**Overview of density of states near the Fermi level and work function in films that contain tellurium**

The values of density of states near the Fermi level and work function shown here for 8 films that contain tellurium come from PBEsol calculations carried out in SIESTA. Structures were not relaxed in these runs but taken from a prior relaxation with PBE.

```
crystal         crystal structure                     film  DOS within 0.2 eV of the Fermi level (states/eV per atom)  work function (eV)
CrNiTe2(010)                 Imm2                   11.4 Å                                                        0.7                 4.4
Sc3TeSe2(110)                   –  12 Å, Te at the surface                                                        0.6                 3.4
Pt3Te4(10-11)                R-3m                   10.3 Å                                                        0.5                 4.8
Mn2TeS(11-20)                 R3m                    6.3 Å                                                        0.5                 5.0
LaSbTe(100)                P4/nmm                   11.1 Å                                                        0.5                 4.2
PtBiTe(001)                 P2_13                   13.5 Å                                                        0.4                 4.3
In3Pb2Te5(110)                  –  11 Å, Pb at the surface                                                        0.4                 3.9
MnCdTe2(10-10)              P-3m1                   14.7 Å                                                        0.3                 4.9
```

In this set, MnCdTe2(10-10) has the lowest density of states near the Fermi level, at 0.3 states/eV per atom, and CrNiTe2(010) the highest density of states near the Fermi level, at 0.7 states/eV per atom. We see no consistent pattern between the work function and the density of states near the Fermi level among these entries.